# Calculated volume per atom and band gap of crystals of space group P-3m1

The table lists volume per atom and band gap for 7 crystals of space group P-3m1, calculated with r2SCAN+D4 in the unnamed code. The mean atomic mass is not a calculated result. It follows from the chemical formula.

| crystal | volume per atom (Å³) | mean atomic mass (u) | band gap (eV) |
|---|---|---|---|
| Al3Cu2 | 14.37 | 41.61 | 0.00 |
| CaZn2Sb2 | 25.13 | 82.87 | 0.17 |
| Sb2O3 | 13.98 | 58.30 | 0.64 |
| MgBe2As2 | 15.69 | 38.43 | 0.85 |
| In2O3 | 12.24 | 55.53 | 1.34 |
| MgZnO2 | 9.43 | 30.42 | 2.67 |
| La2O3 | 16.30 | 65.16 | 4.23 |

- Where the volume per atom is larger, the mean atomic mass is mostly higher as well.
- An exception is MgBe2As2: its volume per atom is larger than that of Sb2O3 (15.69 Å³ against 13.98 Å³), but its mean atomic mass is lower (38.43 u against 58.30 u).
- Among the 4 crystals that contain oxygen, the volume per atom averages 12.99 Å³. The other crystals average 18.40 Å³.
- MgZnO2 has the smallest volume per atom in the table, at 9.43 Å³. The largest volume per atom, 25.13 Å³, is found for CaZn2Sb2.